This table gives the volume per atom, Young's modulus, density and bulk modulus of 12 crystals of space group Cm, as obtained from MACE-MPA-0 calculations carried out in MACE.

| crystal | volume per atom (Å³) | Young's modulus (GPa) | density (g/cm³) | bulk modulus (GPa) |
|---|---|---|---|---|
| Co3RuSi2Ge2 | 13.23 | 190.5 | 7.5 | 178.8 |
| Sn4Se3S5 | 25.33 | 53.5 | 4.8 | 34.5 |
| Al4Rh3 | 15.05 | 126.5 | 6.6 | 101.4 |
| AlGaInAsP2 | 23.50 | 88.5 | 4.1 | 73.3 |
| Al3In2As3P2 | 24.44 | 83.8 | 4.1 | 75.0 |
| GeSnPb3 | 37.02 | 21.1 | 7.3 | 30.0 |
| Nb3CoNi7 | 12.71 | 246.4 | 8.9 | 215.5 |
| Lu2TaAsO8 | 12.12 | 201.3 | 8.4 | 155.6 |
| NiRh2Te4 | 22.09 | 81.3 | 8.3 | 81.2 |
| Co5Ru3Si8 | 12.50 | 239.6 | 6.8 | 180.6 |
| ZrTaNb5N7 | 11.30 | 208.1 | 8.8 | 293.2 |
| Zn4B3SbO10 | 12.10 | 70.5 | 4.4 | 61.6 |

Looking down the table, one sees that the volume per atom mostly runs opposite to the bulk modulus: crystals with a higher bulk modulus usually have a smaller volume per atom. The trend does not hold for Co3RuSi2Ge2 and Zn4B3SbO10. Although Co3RuSi2Ge2 has the higher bulk modulus of the two (178.8 GPa against 61.6 GPa), its volume per atom is larger than that of Zn4B3SbO10 (13.23 Å³ against 12.10 Å³). The 3 crystals that contain cobalt have a mean volume per atom of 12.81 Å³, compared with 20.33 Å³ for the remaining crystals.